Computed mean nearest-neighbour distance and density of crystals that contain yttrium

I calculated the mean nearest-neighbour distance and density of 9 crystals that contain yttrium with optB88-vdW in SIESTA, and the results are in the table below. The mean atomic mass column does not come from the calculations but from the chemical formula. Calculations of this kind don't show whether all of these crystals can be made, and some of them exist only on paper.

```
crystal    structure  mean atomic mass (u)  mean nearest-neighbour distance (Å)  density (g/cm³)
YIr2ReSi2       Cmmm                 119.3                                 2.59             11.8
YRh2ReSi2       Cmmm                  89.5                                 2.57              9.0
YTl        CsCl type                 146.6                                 3.28              8.9
Y2CoAg        P4/mmm                  86.2                                 2.95              6.8
YAgO2       P6_3/mmc                  57.2                                 2.13              5.7
YAlGaN3         C2/m                  37.9                                 2.14              5.6
Y2PN          P4/mmm                  55.7                                 2.66              4.9
CsYCdN2         P222                  72.4                                 2.52              4.7
YAlN2           P3m1                  36.0                                 2.02              4.1
```

YTl has the largest mean nearest-neighbour distance in the table, 3.28 Å, and YAlN2 the smallest, 2.02 Å. On the whole, the mean atomic mass tends to be higher where the mean nearest-neighbour distance is larger.

This does not hold for Y2CoAg and YIr2ReSi2. Although Y2CoAg has a larger mean nearest-neighbour distance, 2.95 Å against 2.59 Å, its mean atomic mass of 86.2 u is lower than the 119.3 u of YIr2ReSi2. Of Y2PN and YRh2ReSi2, Y2PN has the larger mean nearest-neighbour distance, 2.66 Å to 2.57 Å, and still its mean atomic mass (55.7 u) is lower than that of YRh2ReSi2 (89.5 u). So this pair breaks the tendency too.